We ran r2SCAN calculations in the unnamed plane-wave code for 10 crystals of space group P6_3/mmc, and the table gives their Young's modulus, elastic constant C12 and longitudinal speed of sound.

```
crystal	Young's modulus (GPa)	C12 (GPa)	longitudinal speed of sound (km/s)
MgWN2	512	172.4	7.465
V4SiC3	394	158.3	9.182
Nb3AlC2	355	107.0	7.728
AlCuO2	229	81.4	7.720
Zr2SnC	220	68.9	5.970
Zr2InC	218	65.8	5.941
Zr2RuC	211	94.5	6.083
GaCuO2	177	92.5	6.466
CuScO2	133	72.5	6.854
InCuO2	109	81.1	5.501
```

There is a tendency for the Young's modulus to be higher in crystals whose longitudinal speed of sound is higher. An exception appears with CuScO2 (longitudinal speed of sound 6.854 km/s, Young's modulus 133 GPa) and Zr2SnC (longitudinal speed of sound 5.970 km/s, Young's modulus 220 GPa): the crystal with the higher longitudinal speed of sound, CuScO2, has the lower Young's modulus.